The table below lists the density of states near the Fermi level, shear modulus and density of 14 crystals that contain nickel, calculated with PBEsol in VASP 6.6.1.

```
crystal      structure  DOS within 0.2 eV of the Fermi level (states/eV per atom)  shear modulus (GPa)  density (g/cm³)
ThNi2      cubic Laves                                                      0.977                   46            12.34
NiRu2            P-3m1                                                      1.400                  145            11.48
NiPd2Sn         P4/mmm                                                      0.468                   73            11.02
AlNi2W         Heusler                                                      0.649                   55            10.89
NiPd            P4/mmm                                                      1.622                   82            10.88
In2Ni6C          Fm-3m                                                      0.655                   55             9.37
NiPdSiGe          P4mm                                                      0.299                   44             8.21
Ti2NiRh         P4/mmm                                                      1.151                   50             7.78
Al3Ni2Ru          Cmmm                                                      0.456                   78             6.76
NiCuSe2S2         P2/m                                                      0.542                   32             5.71
Li2InNi          F-43m                                                      0.461                   29             5.42
ZrNiSi4           R-3m                                                      0.273                   76             4.70
Be3Ni       Cu3Au type                                                      0.315                   75             4.27
TiAl6Ni           C2/m                                                      0.420                   46             3.76
```

NiRu2 tops the table for shear modulus with 145 GPa, while Li2InNi comes last with 29 GPa. In this table, the density and the shear modulus show no clear relationship.